**Table of density and lattice parameter a for crystals of space group Pmmm that contain silicon**

Calculations with PBEsol in Quantum ESPRESSO yield the density and lattice parameter a for 13 crystals of space group Pmmm that contain silicon. These values make up the table. The mean atomic mass is not a result of the calculations. It follows directly from the formula.

| crystal | density (g/cm³) | a (Å) | mean atomic mass (u) |
|---|---|---|---|
| Si3GeO8 | 4.776 | 2.73 | 23.7 |
| ZrSi3O8 | 4.565 | 2.81 | 25.3 |
| ZrSiO4 | 4.820 | 2.97 | 30.6 |
| Si2SnPbO8 | 6.819 | 2.99 | 42.5 |
| SiGeSn2O8 | 6.142 | 3.01 | 38.8 |
| Ti2VWSi4 | 6.644 | 3.42 | 55.4 |
| Ti3VSi4 | 4.630 | 3.50 | 38.4 |
| Ti2Nb2PdSi3 | 6.625 | 3.56 | 59.0 |
| TiNbSiGe | 6.480 | 3.58 | 60.4 |
| Ti3TaSi2Ge2 | 7.192 | 3.61 | 65.7 |
| LaYRu6Si4 | 8.172 | 3.62 | 78.9 |
| HfTi2NbSi4 | 6.538 | 3.62 | 59.9 |
| HfTi3Si4 | 6.067 | 3.68 | 54.3 |

Of all crystals in the table, LaYRu6Si4 has the highest density, at 8.172 g/cm³. The lowest density belongs to ZrSi3O8, at 4.565 g/cm³. Crystals with a higher mean atomic mass tend to have a higher density as well. The tendency does not hold for TiNbSiGe and Si2SnPbO8. Although the mean atomic mass is higher for TiNbSiGe, at 60.4 u compared with 42.5 u, its density of 6.480 g/cm³ is lower than the 6.819 g/cm³ of Si2SnPbO8. The lower density of TiNbSiGe compared with Si2SnPbO8 comes from the room its atoms occupy. Its volume per atom is 15.5 Å³, against 10.4 Å³ for Si2SnPbO8. This outweighs the heavier atoms of TiNbSiGe. A calculation of this kind does not prove that a crystal can be made. Some of the crystals here exist only on paper.